Films that contain niobium: work function and density of states near the Fermi level

The work function and density of states near the Fermi level listed here for 16 films that contain niobium are calculated values. We obtained them with HSE06 in the unnamed plane-wave code. The atomic positions and cell shapes were taken from a prior relaxation with r2SCAN.

| crystal | crystal structure | film | work function (eV) | DOS within 0.2 eV of the Fermi level (states/eV per atom) |
|---|---|---|---|---|
| Zr3NbC2N2(11-20) | R-3m | 4.8 Å | 3.012 | 0.3 |
| TiNb2Mo3(101) | P4/mmm | 12.0 Å | 3.584 | 0.8 |
| Nb8Ru(101) | I4/mmm | 9.2 Å | 3.638 | 0.7 |
| Nb4Sn3(101) | I4/mmm | 7.0 Å | 3.679 | 0.5 |
| Nb8Au(101) | I4/mmm | 6.4 Å | 3.706 | 0.8 |
| Nb8In(100) | I4/mmm | 14.7 Å | 3.840 | 0.9 |
| NbS(10-10) | NiAs type | 14.1 Å | 4.096 | 0.5 |
| Nb2Ni(101) | I4/mcm | 11.4 Å | 4.112 | 0.8 |
| NbGe2(11-20) | P6_222 | 10.7 Å | 4.124 | 0.4 |
| Nb2Al3Ni(10-10) | P6_3/mmc | 13.3 Å | 4.142 | 0.4 |
| Ta6Nb(11-20) | R-3 | 12.3 Å | 4.171 | 1.1 |
| MgNbPt2(110) | P4/mmm | 6.1 Å | 4.367 | 0.5 |
| NbAl5Ni2(100) | I4/mmm | 3.9 Å | 4.449 | 0.3 |
| Nb7Ru(100) | I4/mmm | 9.1 Å | 4.520 | 0.7 |
| NbNi4P2(001) | P4_2/mnm | 5.3 Å | 4.662 | 0.5 |
| NbPt8(001) | I4/mmm | 5.9 Å | 5.258 | 0.6 |

The work function and the density of states near the Fermi level do not follow each other in any clear way here. The work function is almost the same for Nb2Ni(101) (4.112 eV) and NbGe2(11-20) (4.124 eV), yet the density of states near the Fermi level differs clearly, 0.8 states/eV per atom against 0.4 states/eV per atom. NbPt8(001) has the largest work function in the table, at 5.258 eV. The smallest work function belongs to Zr3NbC2N2(11-20), at 3.012 eV.